**Computed band gap and electron affinity for films that contain oxygen**

All entries are calculated values: the band gap and electron affinity of 12 films that contain oxygen, computed with PBEsol+U using SIESTA. All values refer to crystal structures that had been relaxed with PBEsol in an earlier step.

```
crystal,crystal structure,film,band gap (eV),electron affinity (eV)
ZrTiO4(010),P2/c,5.1 Å,3.910,4.0
TiGe2O6(001),C2,11.6 Å,3.442,4.8
MgTi2O5(001),Cmcm,5.0 Å,3.212,2.5
Li2MnO2(0001),P-3m1,15.7 Å,1.932,0.5
TiO2(001),I4_1/amd,9.6 Å,1.706,4.1
TiSiO4(100),Cmmm,12.5 Å,1.601,6.1
TiSnO4(100),Pmn2_1,6.2 Å,1.575,5.0
AlCuO2(100),Pna2_1,5.2 Å,1.320,3.8
Cs2CuAuO2(010),C2/m,8.7 Å,1.294,1.2
ScInCu2O4(010),C2/m,8.1 Å,0.982,3.6
Cu2O(111),Pn-3m,9.8 Å,0.825,4.3
AlInCu2O4(11-20),P-3m1,6.1 Å,0.802,4.3
```

No crystal in the table exceeds the band gap of ZrTiO4(010) (3.910 eV), and none falls below that of AlInCu2O4(11-20) (0.802 eV). The electron affinity shows no systematic dependence on the band gap for these crystals. For the crystals that contain copper, 5 in number, the band gap averages 1.045 eV. The others average 2.483 eV.